### Calculated lattice parameter c, density and density of states near the Fermi level across crystals of space group Immm that contain ruthenium

The table below lists the lattice parameter c, density and density of states near the Fermi level of 6 crystals of space group Immm that contain ruthenium, all calculated with PBE in GPAW.

<table>
<tr><th>crystal</th><th>c (Å)</th><th>density (g/cm³)</th><th>DOS within 0.2 eV of the Fermi level (states/eV per atom)</th></tr>
<tr><td>AlRu3</td><td>8.6328</td><td>10.0</td><td>1.0</td></tr>
<tr><td>TiRu3</td><td>8.7499</td><td>10.2</td><td>1.0</td></tr>
<tr><td>AgRu3</td><td>9.6534</td><td>11.2</td><td>1.3</td></tr>
<tr><td>Ru2MoSi6</td><td>9.7455</td><td>6.4</td><td>0.3</td></tr>
<tr><td>Co2RuSi6</td><td>11.3789</td><td>5.2</td><td>0.5</td></tr>
<tr><td>Sc3RuC4</td><td>12.3931</td><td>5.1</td><td>0.4</td></tr>
</table>

The table shows an opposing tendency: a larger lattice parameter c usually goes with a lower density. Compare AgRu3 with AlRu3. The lattice parameter c is larger for AgRu3, 9.6534 Å against 8.6328 Å, and still the density of AgRu3 is higher: 11.2 g/cm³ against 10.0 g/cm³. The lattice parameter c barely separates AgRu3 (9.6534 Å) from Ru2MoSi6 (9.7455 Å). The density does, with 11.2 g/cm³ against 6.4 g/cm³.